## Crystals that contain indium: calculated Poisson's ratio, volume per atom and shear modulus

For 10 crystals that contain indium, the table gives the Poisson's ratio, volume per atom and shear modulus as we calculate them with MACE-MPA-0, using MACE.

```
crystal       structure  Poisson's ratio  volume per atom (Å³)  shear modulus (GPa)
Na5InGe2         P2_1/m            0.276                 28.35                  9.9
In4BiSbP2           R3m            0.359                 31.96                 14.1
Al3In        Cu3Au type            0.373                 18.84                 14.9
In2SbP             R-3m            0.324                 24.95                 21.9
In3B2As3P2          R3m            0.350                 21.98                 23.1
NaInO            P4/mmm            0.244                 16.74                 37.9
InPd5             P-62m            0.361                 16.22                 43.5
Sc2Al3InN6           P1            0.309                 12.59                 63.9
Ti12Al3InN4       Im-3m            0.255                 14.27                 83.5
ScAl2InO6           R32            0.292                 10.58                 91.8
```

Of all entries, In4BiSbP2 shows the largest volume per atom (31.96 Å³) and ScAl2InO6 the smallest volume per atom (10.58 Å³). Sorting the rows by volume per atom shows that the shear modulus mostly drops along the way, so a larger volume per atom tends to mean a lower shear modulus.

The tendency does not hold for In4BiSbP2 and Na5InGe2. Although In4BiSbP2 has the larger volume per atom of the two, 31.96 Å³ against 28.35 Å³, its shear modulus of 14.1 GPa is higher than the 9.9 GPa of Na5InGe2. The mean volume per atom comes to 26.30 Å³ for the 3 crystals that contain phosphorus and to 16.80 Å³ for the others.